**Table of elastic constant C44 and shear modulus for crystals that contain phosphorus**

The table below lists the elastic constant C44 and shear modulus of 9 crystals that contain phosphorus, which I calculated with MACE-MPA-0+D3(BJ) in MACE 0.3.16.

```
crystal,C44 (GPa),shear modulus (GPa)
Ga5SbAs2P2 (R3m),31.8,34.7
Al5As3P2 (R3m),33.2,37.4
InP (zinc blende),39.9,28.3
In5As3P2 (R3m),19.8,23.1
Ga4SbAsP2 (P-42m),50.9,38.4
Al2GaInP4 (P-4m2),53.8,40.1
CuSiPS (R3m),27.6,27.1
Al3AsP2 (I-4m2),59.0,41.3
Al5SbAs2P2 (R3m),31.2,34.3
```

Looking at the shear moduli and elastic constants C44 together, a higher shear modulus is mostly accompanied by a higher elastic constant C44. This does not hold for Ga5SbAs2P2 and InP. Although the shear modulus of Ga5SbAs2P2 is higher (34.7 GPa compared with 28.3 GPa), its elastic constant C44 of 31.8 GPa is lower than the 39.9 GPa of InP. Of the crystals in the table, 4 contain aluminium. Their mean shear modulus is 38.3 GPa, while that of the others is 30.3 GPa. The lowest shear modulus in this set is that of In5As3P2 (23.1 GPa), and the highest is that of Al3AsP2 (41.3 GPa).